**Crystals of space group R3m that contain phosphorus compared by density and volume per atom**

Calculated values of density and volume per atom for 16 crystals of space group R3m that contain phosphorus are collected in the table. The calculations used PBEsol in VASP 6.6.1. Mean atomic masses are taken from the formula and are not results of the calculations.

| crystal | density (g/cm³) | mean atomic mass (u) | volume per atom (Å³) |
|---|---|---|---|
| GaSbAsP | 4.6 | 74 | 26.6 |
| Al3In2P5 | 3.5 | 47 | 22.3 |
| SrAg4BiP | 8.4 | 108 | 21.4 |
| In4SbP3 | 5.1 | 84 | 27.6 |
| Zn2Pb2As3P | 6.5 | 100 | 25.5 |
| Ga5Sb3AsP | 5.3 | 82 | 25.6 |
| Ga3In4AsP6 | 4.7 | 66 | 23.5 |
| ZnPtP2 | 7.1 | 81 | 19.0 |
| SbP | 5.7 | 76 | 22.4 |
| K4ZnAsP | 2.3 | 47 | 34.5 |
| AgPO3 | 4.6 | 37 | 13.5 |
| AlGa3As2P2 | 4.3 | 56 | 21.4 |
| Ga5Sb2P3 | 4.9 | 69 | 23.4 |
| Al3In2As3P2 | 4.2 | 60 | 23.9 |
| Ga3B2P4N | 4.1 | 37 | 14.8 |
| Ga3Sb2P5 | 4.4 | 61 | 23.1 |

The density is highest for SrAg4BiP (8.4 g/cm³) and lowest for K4ZnAsP (2.3 g/cm³). Crystals with a higher density mostly have a higher mean atomic mass as well, though not without exceptions. AgPO3 runs against this: its density is higher than that of Al3In2As3P2 (4.6 g/cm³ against 4.2 g/cm³), yet its mean atomic mass, 37 u, is lower than the 60 u of Al3In2As3P2. Density equals mean atomic mass divided by volume per atom. The atoms of Al3In2As3P2 are heavier, but each takes up 23.9 Å³ against 13.5 Å³ in AgPO3, which makes Al3In2As3P2 the less dense of the two. Whether every crystal here can actually be made is not shown by these calculations. Some are known only on paper.